### Films with (010) faces that contain germanium: density of states near the Fermi level and mean nearest-neighbour distance

I ran PBEsol calculations in the unnamed code for 7 films with (010) faces that contain germanium. The table gives the resulting density of states near the Fermi level and mean nearest-neighbour distance for each of them.

```
crystal                crystal structure                     film  DOS within 0.2 eV of the Fermi level (states/eV per atom)  mean nearest-neighbour distance (Å)
Ti2SiGe(010)                      P2_1/m                    7.3 Å                                                       0.71                                2.479
CoPtGe2(010)                           –   7 Å, Co at the surface                                                       0.69                                2.311
HfPtGe2(010)                      Pmn2_1                   11.5 Å                                                       0.53                                2.603
La3Lu2Pt10Si5Ge5(010)                  –  11 Å, Lu at the surface                                                       0.50                                2.559
Pd2SiGe(010)                      Pmc2_1                    6.2 Å                                                       0.46                                2.430
HfTiSiGe(010)                         Pm                   12.9 Å                                                       0.44                                2.537
PdPtSiGe(010)                     Pmc2_1                    6.1 Å                                                       0.44                                2.420
```

Among these crystals, knowing the density of states near the Fermi level tells me little about the mean nearest-neighbour distance.